**Calculated maximum zone-centre phonon frequency without LO shift, density, mean nearest-neighbour distance and minimum optical phonon frequency of crystals that contain gold**

Listed below are the maximum zone-centre phonon frequency without LO shift, density, mean nearest-neighbour distance and minimum optical phonon frequency of 11 crystals that contain gold, as calculated in the unnamed code with PBE.

| crystal | structure | max. phonon at Γ, no LO shift (cm⁻¹) | density (g/cm³) | mean nearest-neighbour distance (Å) | min. optical phonon at Γ (cm⁻¹) |
|---|---|---|---|---|---|
| AuReO4 | I4_1/a | 913.3 | 7.925 | 1.86 | -46.4 |
| TlAuSnF6 | P3m1 | 524.7 | 6.693 | 2.14 | -88.6 |
| Au2PbP2 | Cmcm | 497.1 | 10.161 | 2.42 | 20.2 |
| LiAuO | Fddd | 495.1 | 9.147 | 2.01 | -162.3 |
| LiAuS | Fddd | 340.9 | 6.709 | 2.41 | 23.3 |
| MgAuP | P-62m | 302.7 | 7.878 | 2.60 | -80.5 |
| Zr3Au | Pm-3n | 235.4 | 9.283 | 2.84 | 85.1 |
| CuAuSnBi | P3m1 | 176.7 | 10.620 | 2.74 | 67.3 |
| Ag5AuSn2 | Pmm2 | 142.7 | 10.393 | 2.97 | 47.9 |
| CsCuAuI3 | Ama2 | 130.3 | 5.451 | 2.93 | -41.3 |
| In4Au | I4/mmm | 110.1 | 8.668 | 3.16 | 17.9 |

Among these crystals, the mean nearest-neighbour distance is largest for In4Au (3.16 Å) and smallest for AuReO4 (1.86 Å). Crystals with a larger mean nearest-neighbour distance tend to have a lower maximum zone-centre phonon frequency without LO shift, although the relation is not strict. TlAuSnF6 departs from this tendency: its mean nearest-neighbour distance is larger than that of LiAuO (2.14 Å against 2.01 Å), yet its maximum zone-centre phonon frequency without LO shift is higher (524.7 cm⁻¹ against 495.1 cm⁻¹).

The densities obtained here are likely to be slightly too low, since PBE usually gives volumes slightly larger than measured. The negative entries in the table below are to be read as imaginary frequencies, which show that the structure, as given, is not dynamically stable.